The table below holds the mean nearest-neighbour distance, density of states near the Fermi level and work function for 11 films with (100) faces. All values are computed with PBE in GPAW 26.7.0.

| crystal | crystal structure | film | mean nearest-neighbour distance (Å) | DOS within 0.2 eV of the Fermi level (states/eV per atom) | work function (eV) |
|---|---|---|---|---|---|
| Y3Ag2(100) | P4/mbm | 8.3 Å | 2.98 | 1.344 | 3.390 |
| NbV(100) | Cmmm | 4.8 Å | 2.56 | 1.057 | 3.597 |
| Zr3Si2(100) | P4/mbm | 10.7 Å | 2.64 | 1.002 | 3.537 |
| TiCu(100) | P4/nmm | 7.8 Å | 2.58 | 0.991 | 3.548 |
| TiSi2(100) | Cmcm | 5.3 Å | 2.50 | 0.934 | 4.476 |
| ZrInCuBi(100) | P4/nmm | 6.3 Å | 2.87 | 0.618 | 4.048 |
| WMoSi2Ge2(100) | – | 8 Å, Ge at the surface | 2.62 | 0.590 | 4.415 |
| ZrAl3(100) | I4/mmm | 8.0 Å | 2.84 | 0.532 | 4.238 |
| NbWO4(100) | I-4m2 | 6.0 Å | 1.96 | 0.462 | 4.150 |
| In4CuAg(100) | I422 | 6.9 Å | 2.79 | 0.442 | 4.022 |
| WMoC2(100) | Imm2 | 7.3 Å | 2.12 | 0.403 | 4.438 |

As a rule, the density of states near the Fermi level is lower where the work function is larger, though not in every case. Compare TiSi2(100) with In4CuAg(100). With 4.476 eV against 4.022 eV, TiSi2(100) has a larger work function, yet its density of states near the Fermi level of 0.934 states/eV per atom is higher than the 0.442 states/eV per atom of In4CuAg(100).